**Computed static permittivity and band gap of crystals that contain chlorine**

Below are the static permittivity and band gap of 8 crystals that contain chlorine. None of these numbers are measured. They come from PBE calculations done in VASP.

| crystal | structure | static relative permittivity | band gap (eV) |
|---|---|---|---|
| NaClO4 | Cmcm | 6 | 5.439 |
| LaClO | P4/nmm | 18 | 4.099 |
| KNaCl2 | R-3m | 6 | 4.957 |
| BaSr3Cl4F4 | I4mm | 11 | 5.759 |
| Cs2YAgCl6 | Fm-3m | 12 | 3.702 |
| Cd2P3Cl | C2/c | 15 | 1.135 |
| PbCl2 | rutile | 20 | 3.108 |
| CsCl | rock salt | 6 | 4.833 |

If you compare band gaps and static permittivities, the crystals with the larger band gaps mostly have the lower static permittivities. The trend does not hold everywhere. BaSr3Cl4F4 has a larger band gap than KNaCl2 (5.759 eV vs. 4.957 eV), and still its static permittivity (11) is higher than that of KNaCl2 (6).